**Crystals of three elements compared by bulk modulus and volume per atom**

Listed below are 11 crystals of three elements, each with its bulk modulus and volume per atom, all calculated with vdW-DF-cx as implemented in SIESTA 5.4.2.

\begin{tabular}{lrr}
\hline
crystal & bulk modulus (GPa) & volume per atom (Å³) \\
\hline
Mg2PCl (R3m) & 30.5 & 25.8 \\
HfSeS (P2/m) & 39.4 & 23.0 \\
LiMgSb (half-Heusler) & 41.4 & 22.0 \\
ZnCdTe2 (P3m1) & 46.0 & 32.0 \\
GaInBi2 (R-3m) & 50.9 & 28.5 \\
Zn2IN (P3m1) & 52.2 & 19.8 \\
Al2PN (R3m) & 108.3 & 15.3 \\
Ga4AsN3 (P-43m) & 118.8 & 14.3 \\
HfSiC2 (P-4m2) & 174.6 & 13.1 \\
HfMoN2 (P-6m2) & 306.9 & 10.7 \\
TiVN2 (P4/mmm) & 307.9 & 9.0 \\
\hline
\end{tabular}

The table shows a broad inverse tendency: where the volume per atom is larger, the bulk modulus is usually lower. One departure concerns ZnCdTe2 and Mg2PCl. With a volume per atom of 32.0 Å³, ZnCdTe2 exceeds Mg2PCl (25.8 Å³), while its bulk modulus, at 46.0 GPa, is higher than that of Mg2PCl, at 30.5 GPa. Of the crystals in the table, 5 contain nitrogen. Their mean volume per atom is 13.8 Å³, while that of the remaining crystals is 24.1 Å³.